# The lattice parameter c and formation energy of crystals of the CdI2 type

The table lists 17 crystals of the CdI2 type. For each one it gives the lattice parameter c and formation energy. All values were calculated with PBE in GPAW 26.7.0.

```
crystal,c (Å),formation energy (eV/atom)
LiIn2,7.20,-0.158
CoSi2,5.40,-0.160
PtTe2,5.33,-0.396
Ir2Ru,6.68,-0.022
NiRu2,6.38,0.138
Cu2Ir,6.39,0.066
Nb2C,4.98,-0.568
NbMo2,2.79,-0.084
CaSi2,4.96,-0.362
FeCo2,6.20,0.039
Al2Tl,7.70,0.254
Rh2Ir,6.67,-0.008
SrSi2,5.17,-0.359
BaSi2,5.36,-0.351
Al2Si,6.71,0.144
TiMo2,2.80,-0.117
SrGe2,5.20,-0.490
```

The formation energy ranges from -0.568 eV/atom for Nb2C up to 0.254 eV/atom for Al2Tl. The formation energy and the lattice parameter c tend to rise together. Where the formation energy is higher, the lattice parameter c is usually larger too. Not every crystal fits. NbMo2 has a higher formation energy than PtTe2, -0.084 eV/atom against -0.396 eV/atom. Yet its lattice parameter c is smaller, 2.79 Å against 5.33 Å. Look at CaSi2 -0.362 eV/atom, SrSi2 -0.359 eV/atom, BaSi2 -0.351 eV/atom. Only one element changes, down a single group, and the formation energy goes up every time.